Below are 14 crystals of four elements. For each one the table gives the volume per atom and density, as calculated with PBEsol in VASP 6.6.1.

| crystal | volume per atom (Å³) | density (g/cm³) |
|---|---|---|
| ZrTaW4N6 (P3m1) | 10.38 | 14.551 |
| ZrHf2WN4 (P-3m1) | 11.35 | 12.579 |
| LaFe2BiO6 (P4/mmm) | 11.03 | 8.364 |
| CsRbOs4O12 (I-4m2) | 14.52 | 7.441 |
| CsLiBi2O6 (R3) | 14.82 | 7.324 |
| NbCrCN (P4/mmm) | 9.91 | 7.162 |
| ZrHfTi2O8 (Cmmm) | 11.44 | 5.971 |
| Y2MoN2O2 (P-6m2) | 13.34 | 5.937 |
| Zn2AlInO5 (P6_3/mmc) | 11.41 | 5.702 |
| MgAg2SnSe4 (I-4) | 26.71 | 5.242 |
| Y3Al2InN6 (P3m1) | 14.94 | 4.814 |
| CsKAg2O2 (Immm) | 24.21 | 4.799 |
| Mg3CdSe2S2 (P3m1) | 24.82 | 3.407 |
| Cs2KHoCl6 (Fm-3m) | 33.87 | 3.346 |

In most cases, the crystals with a higher density show a smaller volume per atom. Counterexample: CsLiBi2O6, density 7.324 g/cm³, volume per atom 14.82 Å³, against Zn2AlInO5, density 5.702 g/cm³, volume per atom 11.41 Å³. The density is higher for CsLiBi2O6, the volume per atom larger. Although the atoms of CsLiBi2O6 take up more space than those of Zn2AlInO5, CsLiBi2O6 is denser. This comes down to mass alone: a mean atomic mass of 65.4 u against 39.2 u. Density is mean atomic mass divided by volume per atom, and here the mass difference wins. For volume per atom, the extremes are Cs2KHoCl6 (33.87 Å³), with the largest value, and NbCrCN (9.91 Å³), with the smallest value.